# Point defects in crystals that contain magnesium: computed outward shift of the neighbours, defect formation energy and maximum shift of a host atom

Listed here are the outward shift of the neighbours, defect formation energy and maximum shift of a host atom of 13 point defects in crystals that contain magnesium. All values were obtained from SevenNet-l3i5+D3(BJ) calculations run in SevenNet.

```
crystal	crystal structure	defect	mean outward shift of neighbours (Å)	defect formation energy (eV)	max. shift of a host atom (Å)
MgZn6Te2Se5	R3m	Se vacancy (site 3 of 5), cell of 41 atoms	-0.37	3.8	0.76
MgZnO2	Cm	O vacancy (site 5 of 6), cell of 23 atoms	-0.18	4.7	0.24
Mg3ZnF8	Immm	F vacancy (site 2 of 3), cell of 35 atoms	-0.16	6.2	0.68
Mg2ZnCdO4	P4/mmm	Mg-on-Cd antisite, cell of 32 atoms	-0.12	-4.6	0.12
Mg3HgSe2S2	Pmm2	Se-on-Hg antisite, cell of 32 atoms	-0.10	1.4	0.40
MgCdS2	P3m1	Mg-on-Cd antisite, cell of 36 atoms	-0.09	-1.7	0.10
MgO	P4_2/mnm	O vacancy, cell of 31 atoms	-0.04	1.1	0.10
MgTi2P2O10	P2_1/c	P vacancy, cell of 29 atoms	-0.01	12.6	1.12
MgSn2O3	P2_1/m	Mg-on-Sn antisite (site 1 of 2), cell of 24 atoms	0.00	-1.8	0.03
MgGa2O4	spinel	Mg-on-Ga antisite, cell of 28 atoms	0.06	-0.1	0.08
Mg2GeSnN4	Pc	Ge vacancy, cell of 31 atoms	0.08	9.8	0.18
MgSn3O4	Pmm2	Sn vacancy (site 1 of 2), cell of 31 atoms	0.16	2.4	0.33
MgSnO2	P2_1/m	O vacancy (next to 3 Mg and 1 Sn), cell of 31 atoms	0.19	4.6	0.42
```

In this set of crystals, maximum shift of a host atom and outward shift of the neighbours do not appear to be related in any clear way. In terms of outward shift of the neighbours, the O vacancy in MgSnO2 comes out on top with 0.19 Å, and the Se vacancy in MgZn6Te2Se5 at the bottom with -0.37 Å. A mean outward shift of the neighbours of -0.21 Å is obtained for the 4 crystals that contain zinc, compared with 0.03 Å for the others.

Only neutral defects are considered. Their energies are for atoms exchanged with the pure elements.